Calculated mean nearest-neighbour distance and surface energy for films with (010) faces that contain tin

Calculations with SevenNet-l3i5 in SevenNet gave the mean nearest-neighbour distance and surface energy of the 12 films with (010) faces that contain tin listed here.

\begin{tabular}{lrrrr}
\hline
crystal & crystal structure & film & mean nearest-neighbour distance (Å) & surface energy (J/m²) \\
\hline
NiPtSn2(010) & Pnnm & 7.1 Å & 2.617 & 0.75 \\
NiSn(010) & Pnma & 9.5 Å & 2.567 & 1.09 \\
HfSnO4(010) & Cmmm & 6.8 Å & 2.013 & 0.96 \\
SnSiO4(010) & Cmmm & 16.1 Å & 1.858 & 1.17 \\
AuSn2Sb2(010) & Aea2 & 13.1 Å & 2.803 & 0.13 \\
Rh2Sn(010) & Pnma & 6.3 Å & 2.664 & 1.35 \\
GeSn2N4(010) & P2\_1/m & 6.6 Å & 1.916 & 1.44 \\
Zn2SnO4(010) & Pbam & 4.9 Å & 1.946 & 0.38 \\
CuAuSn8(010) & C222 & 18.3 Å & 2.802 & 0.21 \\
Ge2SnN4(010) & P2\_1/m & 8.1 Å & 1.857 & 1.60 \\
Cd2SnO4(010) & Pbam & 14.9 Å & 2.140 & 0.79 \\
InSn(010) & C2/m & 8.2 Å & 3.148 & 0.25 \\
\hline
\end{tabular}

Surface energy and mean nearest-neighbour distance tended to move in opposite directions: where the surface energy was higher, the mean nearest-neighbour distance was mostly smaller. Against this tendency, the mean nearest-neighbour distance of Rh2Sn(010) (2.664 Å) was larger than that of Zn2SnO4(010) (1.946 Å), even though its surface energy was higher (1.35 J/m² against 0.38 J/m²). At 1.60 J/m², Ge2SnN4(010) showed the highest surface energy of the table. AuSn2Sb2(010) showed the lowest surface energy, at 0.13 J/m².